Calculated volume per atom, formation energy and density of crystals that contain titanium

This table gives calculated values of the volume per atom, formation energy and density for 12 crystals that contain titanium, with every calculation done in SevenNet at the SevenNet-l3i5+D3(BJ) level.

```
crystal        structure  volume per atom (Å³)  formation energy (eV/atom)  density (g/cm³)
HfTi2Pb3O9            Cm                  13.2                       -2.45              8.7
ZrHf2TiS8          I-42m                  19.8                       -1.41              5.3
TiSiO4              Cmmm                   9.2                       -2.85              4.2
Ti2N2O            Cmc2_1                  16.3                       -1.81              2.9
ZrTiO4              Pmma                  13.1                       -3.18              4.3
Mg2TiO4            P-3m1                  11.3                       -2.86              3.4
ZrHf2TiO8          I-42m                  11.0                       -3.40              7.9
ZrHf2TiSe8         I-42m                  23.1                       -1.04              6.8
Mg4Ti2SiGeO12         R3                   9.8                       -2.74              4.1
ZrHfTiSnO8          C222                  13.6                       -2.88              5.8
MgTiSe3             P4mm                  27.4                       -0.77              3.7
SrTi2PbO6           P4mm                  12.3                       -2.80              6.6
```

The volume per atom and the formation energy appear to be linked, since a larger volume per atom generally comes with a higher formation energy in this set. When ZrTiO4 and Mg4Ti2SiGeO12 are compared, the tendency is reversed: ZrTiO4 has the larger volume per atom, 13.1 Å³ against 9.8 Å³, yet its formation energy is lower, -3.18 eV/atom against -2.74 eV/atom.

In the series ZrHf2TiO8 -3.40 eV/atom, ZrHf2TiS8 -1.41 eV/atom, ZrHf2TiSe8 -1.04 eV/atom, only one element changes as it moves down a group of the periodic table, and the formation energy rises at each step. The formation energy ranges from -3.40 eV/atom for ZrHf2TiO8, which has the lowest formation energy, up to -0.77 eV/atom for MgTiSe3, which has the highest formation energy. A mean formation energy of -2.77 eV/atom is found for the 9 crystals that contain oxygen, against -1.07 eV/atom for all the others.